**Crystals of space group I-42m: band gap and mean nearest-neighbour distance**

For 7 crystals of space group I-42m, the band gap and mean nearest-neighbour distance were computed at the PBEsol level in GPAW and are listed here.

| crystal | band gap (eV) | mean nearest-neighbour distance (Å) |
|---|---|---|
| NaLiGa2Te4 | 0.5 | 2.70 |
| Zn2AlCuTe4 | 1.2 | 2.58 |
| In4SbP3 | 0.2 | 2.58 |
| Ga4GeSb2Se | 0.0 | 2.52 |
| Zr3TiS8 | 0.5 | 2.43 |
| FeCu2GeS4 | 0.0 | 2.26 |
| LiAg2PS4 | 1.6 | 2.23 |

We found no clear connection between the band gap and the mean nearest-neighbour distance of these crystals.